Calculations with PBEsol in GPAW 26.7.0 provided the density of states near the Fermi level and work function of the 8 films with (100) faces listed here. Structural relaxation was done separately, with r2SCAN, before these calculations.

```
crystal        crystal structure    film  DOS within 0.2 eV of the Fermi level (states/eV per atom)  work function (eV)
KHg2(100)                   Imma  10.2 Å                                                        0.5               3.053
HfTaNbC3(100)               Imm2   9.5 Å                                                        0.3               3.858
InSnBi(100)                 I4mm   3.6 Å                                                        0.6               3.904
CaPd2Ge2(100)             I4/mmm   8.5 Å                                                        0.5               4.104
RuSn2(100)                I4/mcm   9.5 Å                                                        0.8               4.285
Cd2TeSe(100)              P4/nmm   6.3 Å                                                        0.4               4.932
TiAu4(100)                  I4/m   6.5 Å                                                        0.7               5.038
RuB2(100)                   Pmmn   5.7 Å                                                        0.4               5.157
```

The work function does not follow the density of states near the Fermi level in any clear way here. The work function ranges from 3.053 eV for KHg2(100) to 5.157 eV for RuB2(100).